The table lists work function, mean nearest-neighbour distance and surface energy for 9 films with (110) faces, calculated with r2SCAN in VASP.

| crystal | crystal structure | film | work function (eV) | mean nearest-neighbour distance (Å) | surface energy (J/m²) |
|---|---|---|---|---|---|
| Ra(110) | bcc | 17.9 Å | 2.33 | 4.514 | 0.28 |
| KHg2(110) | Imma | 10.8 Å | 2.67 | 3.211 | 0.31 |
| ZrAlMoN3(110) | I4mm | 8.6 Å | 2.92 | 2.038 | 1.13 |
| NbP(110) | I4_1md | 7.1 Å | 3.91 | 2.458 | 2.27 |
| RuMoSi(110) | half-Heusler | 8.1 Å | 4.38 | 2.422 | 2.61 |
| AlRe2B2(110) | Cmmm | 8.8 Å | 4.82 | 2.091 | 3.01 |
| Al3NiPtRh(110) | P4mm | 8.3 Å | 4.87 | 2.494 | 1.59 |
| CdO(110) | rock salt | 6.6 Å | 5.06 | 2.260 | 1.45 |
| CrB(110) | I4_1/amd | 6.1 Å | 5.06 | 1.905 | 3.02 |

On the whole, work function follows surface energy: the higher the surface energy, the larger the work function, with exceptions. RuMoSi(110) and CdO(110) go against this: RuMoSi(110) has the higher surface energy (2.61 J/m² against 1.45 J/m²) but the smaller work function (4.38 eV against 5.06 eV).